The table lists formation energy, net spin moment per atom and density for 9 crystals of four elements, calculated at the PBEsol level with the unnamed plane-wave code. Mean atomic masses are taken from the formulas rather than computed.

| crystal | formation energy (eV/atom) | net moment per atom (μB) | mean atomic mass (u) | density (g/cm³) |
|---|---|---|---|---|
| Fe3Co3Ni2Pd (P31m) | 0.065 | 1.58 | 63 | 9.342 |
| Mn2Fe3Ni4Pt3 (Pm) | −0.102 | 1.43 | 91 | 12.435 |
| TiMnCo4Sn2 (P4/mmm) | −0.257 | 0.88 | 72 | 9.040 |
| NbAl2Co8Ag (P3m1) | −0.106 | 0.61 | 61 | 8.403 |
| Co3NiCu8Ag4 (P3m1) | 0.224 | 0.33 | 73 | 9.688 |
| Sr2CoTeO6 (I4/m) | −1.902 | 0.30 | 46 | 6.153 |
| VPbB2O6 (R-3) | −2.177 | 0.10 | 38 | 5.641 |
| Li4In2CoAu (R3m) | −0.246 | 0.06 | 64 | 6.907 |
| CoPd2IrGe2 (P4/nmm) | −0.275 | 0.04 | 102 | 11.743 |

Extremes of density: Mn2Fe3Ni4Pt3 at 12.435 g/cm³ and VPbB2O6 at 5.641 g/cm³. Mean atomic mass and density tend to increase together across the table. One departure: TiMnCo4Sn2 exceeds Fe3Co3Ni2Pd in mean atomic mass (72 u against 63 u), while its density of 9.040 g/cm³ is lower than the 9.342 g/cm³ of Fe3Co3Ni2Pd. More room per atom (13.2 Å³, against 11.2 Å³ for Fe3Co3Ni2Pd) makes TiMnCo4Sn2 the less dense crystal, despite its heavier atoms.